**Computed lattice parameter c and volume per atom for crystals of space group Pm that contain silver**

The lattice parameter c and volume per atom of the 16 crystals of space group Pm that contain silver in the following table are calculated values, obtained with LDA as implemented in VASP 6.6.1.

\begin{tabular}{lrr}
\hline
crystal & c (Å) & volume per atom (Å³) \\
\hline
Ni5AgSn2 & 5.2944 & 12.93 \\
Co5AgSn2 & 5.3029 & 12.83 \\
Al2Cu3Ag3 & 5.3178 & 13.70 \\
Cu5AgSn2 & 5.4790 & 14.16 \\
In2Cu3Ag3 & 5.5464 & 15.20 \\
Cu3Ag3Sn2 & 5.6437 & 15.55 \\
Cu3Ag2PdSn2 & 5.6543 & 15.14 \\
Cu3Ag2AuSn2 & 5.6702 & 15.65 \\
NiCu3Ag2Sn2 & 5.6958 & 14.59 \\
Cu2AgSn & 5.7330 & 14.90 \\
CuAg5Sn2 & 5.8675 & 16.91 \\
Ni2Cu3Ag & 6.1825 & 11.51 \\
Zn2InAgSe4 & 7.0264 & 24.04 \\
Ni4AgAuSn4 & 7.2868 & 16.19 \\
Cu4AgAuSn4 & 7.5087 & 17.67 \\
AgAuPd4Sn4 & 7.5932 & 18.65 \\
\hline
\end{tabular}

In general, a larger volume per atom goes along with a larger lattice parameter c in this set. In2Cu3Ag3 and Ni2Cu3Ag go against this: In2Cu3Ag3 has the larger volume per atom of the two (15.20 Å³ against 11.51 Å³), yet its lattice parameter c is smaller (5.5464 Å against 6.1825 Å).